A table of computed density, mean nearest-neighbour distance and lattice parameter c for crystals with the hcp structure

Computed values of the density, mean nearest-neighbour distance and lattice parameter c are given for 11 crystals with the hcp structure. We used SevenNet-0 within SevenNet.

| crystal | density (g/cm³) | mean nearest-neighbour distance (Å) | c (Å) |
|---|---|---|---|
| Y | 4.54 | 3.584 | 5.8519 |
| Sb | 7.34 | 3.390 | 5.5365 |
| In | 6.89 | 3.317 | 5.2808 |
| Zr | 6.45 | 3.211 | 5.2403 |
| Mg | 1.76 | 3.189 | 5.2058 |
| Cd | 8.13 | 3.037 | 5.7505 |
| Ta | 15.99 | 2.952 | 4.9813 |
| Ag | 9.90 | 2.944 | 4.8202 |
| Au | 18.01 | 2.939 | 4.8556 |
| Nb | 8.13 | 2.898 | 5.2179 |
| Al | 2.72 | 2.846 | 4.6935 |

We observe a positive trend between the lattice parameter c and the mean nearest-neighbour distance. Exceptions may occur. Cd and In run against this trend. Cd has the larger lattice parameter c (5.7505 Å against 5.2808 Å). Yet its mean nearest-neighbour distance is smaller (3.037 Å against 3.317 Å). Y has the largest lattice parameter c in the table, at 5.8519 Å. Al has the smallest, at 4.6935 Å.